# Calculated ionisation energy, electron affinity and band gap of films with (001) faces

The following data cover 9 films with (001) faces. Their ionisation energy, electron affinity and band gap were calculated with HSEsol, using the unnamed plane-wave code. The geometries were taken from an earlier relaxation with PBEsol.

| crystal | crystal structure | film | ionisation energy (eV) | electron affinity (eV) | band gap (eV) |
|---|---|---|---|---|---|
| Cs2O(001) | Pnnm | 8.4 Å | 1.95 | 0.908 | 1.04 |
| NiWO4(001) | P2/c | 4.9 Å | 8.38 | 4.755 | 3.62 |
| MgO(001) | rock salt | 12.6 Å | 6.21 | 1.127 | 5.08 |
| Ti3Se2O4(001) | – | 7 Å, Se at the surface | 6.76 | 5.337 | 1.42 |
| YSc2N3(001) | Immm | 9.8 Å | 4.19 | 3.192 | 0.99 |
| HfTiO4(001) | P-42_1m | 18.5 Å | 6.01 | 1.978 | 4.03 |
| YbTe(001) | – | 12 Å, Yb at the surface | 4.32 | 3.290 | 1.03 |
| ZrO2(001) | Pnma | 19.4 Å | 7.16 | 1.800 | 5.36 |
| GdNbO4(001) | I4_1/a | 8.3 Å | 8.25 | 3.033 | 5.21 |

There is a general tendency for a higher ionisation energy to be accompanied by a larger band gap. One departure from the tendency involves NiWO4(001) and MgO(001). Although NiWO4(001) has the higher ionisation energy of the two, at 8.38 eV against 6.21 eV, its band gap of 3.62 eV is smaller than the 5.08 eV of MgO(001). Of the crystals listed, ZrO2(001) has the largest band gap (5.36 eV) and YSc2N3(001) the smallest band gap (0.99 eV).